**Calculated volume per atom and density of crystals that contain silicon**

The table below lists the volume per atom and density of 15 crystals that contain silicon, as calculated with PBE in the unnamed plane-wave code. The mean atomic mass is included for reference. It is obtained from the formula, not from the calculations.

| crystal | structure | volume per atom (Å³) | density (g/cm³) | mean atomic mass (u) |
|---|---|---|---|---|
| SiCl3 | R-3 | 32.17 | 1.7 | 33.6 |
| Be2Si | Immm | 12.30 | 2.1 | 15.4 |
| Si4N | Immm | 17.48 | 2.4 | 25.3 |
| AlSi2B | P-6m2 | 13.51 | 2.9 | 23.5 |
| BaSi12 | P-31m | 20.14 | 3.0 | 36.5 |
| Si3N4 | I-43d | 9.76 | 3.4 | 20.0 |
| MoSi2 | Pmmm | 24.00 | 3.5 | 50.7 |
| Si2Ge | CdI2 type | 17.06 | 4.2 | 42.9 |
| Si2Ge | cubic Laves | 16.44 | 4.3 | 42.9 |
| ZrSiO4 | I4_1/amd | 11.19 | 4.5 | 30.6 |
| Si3Bi2Te3 | P-3m1 | 29.12 | 6.3 | 110.6 |
| PtSi4Ge | P6/mmm | 16.24 | 6.5 | 63.3 |
| IrRuSi3 | P6mm | 18.34 | 6.8 | 75.5 |
| LiHf3Si | P4mm | 24.47 | 7.7 | 114.1 |
| TaSi | P6_3/mmc | 20.94 | 8.3 | 104.5 |

For most entries, a higher mean atomic mass is accompanied by a larger volume per atom. IrRuSi3 and SiCl3 run against this tendency. Although IrRuSi3 has the higher mean atomic mass (75.5 u, compared with 33.6 u for SiCl3), its volume per atom of 18.34 Å³ is smaller than the 32.17 Å³ of SiCl3. The volume per atom ranges from 9.76 Å³ for Si3N4 to 32.17 Å³ for SiCl3.